The table summarizes PET-OMat-S results from UPET for the surface energy and mean nearest-neighbour distance of 16 films with (100) faces.

| crystal | crystal structure | film | surface energy (J/m²) | mean nearest-neighbour distance (Å) |
|---|---|---|---|---|
| Bi2SO2(100) | Pnnm | 3.8 Å | 0.284 | 2.28 |
| Ta2AsP(100) | Imm2 | 10.1 Å | 2.296 | 2.51 |
| Mg3RuC4(100) | Immm | 3.4 Å | 0.962 | 1.77 |
| AlGa2P2N(100) | Imm2 | 3.6 Å | 0.615 | 2.09 |
| LaRh2As2(100) | P4/nmm | 8.7 Å | 0.881 | 2.58 |
| VNi3(100) | I4/mmm | 8.7 Å | 2.703 | 2.45 |
| Ge5C(100) | Imm2 | 7.6 Å | 0.827 | 2.14 |
| RuMo(100) | C2 | 7.0 Å | 2.597 | 2.55 |
| Al4CuAu(100) | I422 | 9.2 Å | 0.998 | 2.54 |
| AlGa2As2N(100) | Imm2 | 5.6 Å | 0.673 | 2.19 |
| NaNiO2(100) | C2/m | 7.5 Å | 1.075 | 2.00 |
| FeNiB2(100) | Pmn2_1 | 7.7 Å | 2.791 | 1.93 |
| WSi2(100) | I4/mmm | 8.1 Å | 2.555 | 2.57 |
| AlCu(100) | C2/m | 17.3 Å | 0.768 | 2.58 |
| YRu2Si2(100) | I4/mmm | 4.1 Å | 2.130 | 2.49 |
| CeIr2P2(100) | P4/nmm | 4.1 Å | 1.118 | 2.47 |

The mean nearest-neighbour distance of LaRh2As2(100), 2.58 Å, is close to that of RuMo(100), 2.55 Å. Their surface energy values, however, are clearly apart (0.881 J/m² for LaRh2As2(100) and 2.597 J/m² for RuMo(100)). Knowing the mean nearest-neighbour distance of a crystal here tells us little about its surface energy.